Calculated work function, surface energy and density of states near the Fermi level for films that contain titanium

15 films that contain titanium were calculated with PBE in VASP 6.6.1. The table gives their work function, surface energy and density of states near the Fermi level.

```
crystal        crystal structure    film  work function (eV)  surface energy (J/m²)  DOS within 0.2 eV of the Fermi level (states/eV per atom)
TiTaW2(010)                 Cmm2   4.6 Å                 4.6                    2.6                                                      1.340
Ti2RuRe(110)             Heusler   8.8 Å                 4.6                    2.7                                                      1.014
TiCuSn(10-10)             P6_3mc   7.7 Å                 4.5                    1.3                                                      0.907
TiNiCu(110)                 I4mm   4.4 Å                 4.3                    1.7                                                      0.908
TiV4Si3(101)              I4/mcm   4.2 Å                 4.2                    2.1                                                      0.966
TiMo4(110)                  I4/m  15.0 Å                 3.9                    3.1                                                      0.788
Ti2C(001)                  Fd-3m   6.5 Å                 3.8                    1.9                                                      0.784
TiNbGe2(010)                Cmmm   9.5 Å                 3.7                    1.0                                                      0.700
TiAg(100)                 P4/nmm   8.7 Å                 3.6                    1.6                                                      0.909
Ti3MoN2(100)                Imm2   8.3 Å                 3.5                    1.9                                                      0.768
Ti2N(001)               I4_1/amd   6.7 Å                 3.5                    1.9                                                      0.710
HfTi2CN2(110)             I4/mmm   8.9 Å                 3.0                    1.2                                                      0.314
HfTi4N5(001)                I4/m   8.7 Å                 2.7                    1.3                                                      0.460
ZrTi2N3(010)                Immm   4.4 Å                 2.6                    1.3                                                      0.547
ZrHfTiN3(010)               Imm2   9.0 Å                 2.3                    1.4                                                      0.467
```

The surface energy ranges from 1.0 J/m² for TiNbGe2(010) to 3.1 J/m² for TiMo4(110). As a rule, the entries with higher densities of states near the Fermi level also show higher surface energies. The trend breaks for TiCuSn(10-10) and Ti2N(001). Although the density of states near the Fermi level of TiCuSn(10-10) is higher, at 0.907 states/eV per atom against 0.710 states/eV per atom, its surface energy of 1.3 J/m² is lower than the 1.9 J/m² of Ti2N(001).